For 10 crystals of three elements, the density, density of states near the Fermi level, maximum atomic spin moment and volume per atom were calculated with PBE, using VASP. The results are given in the following table.

```
crystal                density (g/cm³)  DOS within 0.2 eV of the Fermi level (states/eV per atom)  max. spin moment of an atom (μB)  volume per atom (Å³)
MnNiSb2 (P-3m1)                   7.91                                                        0.7                              2.96                 18.74
PtMoSe4 (Cmmm)                    7.51                                                        0.8                              0.68                 22.36
VMnO4 (Cmmm)                      4.82                                                        0.4                              2.82                  9.75
GdGa2Cu (Cmmm)                    7.82                                                        0.6                              6.82                 19.13
Mn2AlP2 (Cmmm)                    4.19                                                        0.7                              1.86                 15.74
Mn2ZnPt (P4mm)                   10.86                                                        0.6                              3.17                 14.16
LiNiO2 (R-3m)                     4.72                                                        0.6                              0.77                  8.58
TiCo4W (F-43m)                   10.71                                                        1.6                              0.41                 12.08
AlCoNi (half-Heusler)             5.81                                                        1.6                              0.74                 13.77
Co3InN (Pm-3m)                    8.91                                                        0.6                              0.95                 11.40
```

- The maximum atomic spin moment ranges from 0.41 μB for TiCo4W to 6.82 μB for GdGa2Cu.
- The data indicate that a smaller maximum atomic spin moment is usually found alongside a higher density of states near the Fermi level.
- An exception is found in MnNiSb2 and LiNiO2: the density of states near the Fermi level of MnNiSb2 is higher (0.7 states/eV per atom against 0.6 states/eV per atom), but its maximum atomic spin moment of 2.96 μB is larger than the 0.77 μB of LiNiO2.
- For the 3 entries that contain cobalt, the mean maximum atomic spin moment comes to 0.70 μB. The rest of the table averages 2.73 μB.